For 12 crystals of space group P6_3mc we calculated the minimum direct gaps with LDA, using GPAW, and collected the results in the table below. All crystal structures were first relaxed with PBE+D3(BJ), and the calculations were then done on those structures. Unlike the other columns, the mean atomic mass does not come from the calculations but from the formula of each crystal.

| crystal | minimum direct gap (eV) | mean atomic mass (u) |
|---|---|---|
| GaInS2 | 0.762 | 62.17 |
| Hg3AsSe4I | 1.088 | 124.39 |
| CdI2 | 2.223 | 122.07 |
| WTeS | 1.433 | 114.50 |
| WSeS | 1.715 | 98.29 |
| HfO2 | 4.619 | 70.16 |
| HfSe2 | 1.258 | 112.14 |
| WTeSe | 1.368 | 130.14 |
| ZrS2 | 1.329 | 51.78 |
| HfS2 | 1.712 | 80.87 |
| MoTeS | 1.262 | 85.20 |
| GaInSe2 | 0.196 | 85.62 |

The minimum direct gap and the mean atomic mass do not follow each other in any clear way here.